**Distance to the site's neighbours and maximum gap near the Fermi level calculated for phosphorus-doped crystals**

The following table gives the distance to the site's neighbours and maximum gap near the Fermi level of 10 phosphorus-doped crystals, as calculated in VASP 6.6.1 with PBE+D3(BJ).

```
crystal     crystal structure                                                             defect  mean distance to neighbours (Å)  max. gap near the Fermi level (eV)
BiSb3Te6                  R3m                                          P-doped, cell of 30 atoms                             2.66                               0.202
Li3LaSeC                 P3m1                                          P-doped, cell of 24 atoms                             2.52                               1.370
HfS2                CdI2 type  P-doped, −1% biaxial strain in the (0001) plane, cell of 27 atoms                             2.55                               0.458
W2SeS3                   Pmm2                                          P-doped, cell of 24 atoms                             2.41                               0.555
ZrHf3Se4S4               P3m1                                          P-doped, cell of 36 atoms                             2.52                               0.382
Sn2SeS3                  P3m1                                          P-doped, cell of 24 atoms                             2.59                               0.358
Hg3SeS2                    C2                                          P-doped, cell of 24 atoms                             2.43                               0.660
WMoS4                     R3m                                          P-doped, cell of 24 atoms                             2.41                               0.561
Sb4Te3Se3                  P1                                          P-doped, cell of 30 atoms                             2.87                               0.239
ZrSnSeS3                 P3m1                                          P-doped, cell of 24 atoms                             2.58                               0.359
```

In most cases, a larger distance to the site's neighbours goes together with a smaller maximum gap near the Fermi level. One exception: P-doped Li3LaSeC has a larger distance to the site's neighbours than P-doped W2SeS3 (2.52 Å against 2.41 Å), while the maximum gap near the Fermi level of P-doped Li3LaSeC is larger (1.370 eV against 0.555 eV). The 7 crystals that contain sulfur have a mean distance to the site's neighbours of 2.50 Å. For the others, the mean is 2.68 Å.